### Longitudinal speed of sound and Young's modulus for crystals that contain tantalum, as calculated

We list below the longitudinal speed of sound and Young's modulus of 13 crystals that contain tantalum. None of these numbers is measured: all come from optB88-vdW calculations run in CP2K 2026.2.

| crystal | longitudinal speed of sound (km/s) | Young's modulus (GPa) |
|---|---|---|
| TiTaC2 (P4/mmm) | 7.68 | 515.88 |
| HfTaC2 (P4/mmm) | 6.43 | 513.70 |
| TaP (WC type) | 5.76 | 308.60 |
| TaP (I4_1md) | 5.69 | 292.91 |
| TaN (rock salt) | 5.64 | 307.55 |
| TaP (rock salt) | 5.18 | 213.99 |
| TaAs (WC type) | 5.05 | 256.59 |
| TaSi (rock salt) | 5.02 | 190.00 |
| TaAs (I4_1md) | 4.92 | 226.75 |
| TaNb (CsCl type) | 4.36 | 117.11 |
| TaSe2 (Pa-3) | 4.28 | 100.86 |
| LiTaSe2 (P6_3/mmc) | 4.23 | 122.60 |
| LiTaTe2 (P6_3/mmc) | 3.60 | 87.09 |

The Young's modulus is highest for TiTaC2, at 515.88 GPa, and lowest for LiTaTe2, at 87.09 GPa. In most of the table, the Young's modulus grows with the longitudinal speed of sound, so that a higher longitudinal speed of sound tends to come with a higher Young's modulus. One exception: TaP (I4_1md) has a higher longitudinal speed of sound than TaN (5.69 km/s against 5.64 km/s), while its Young's modulus is lower (292.91 GPa against 307.55 GPa).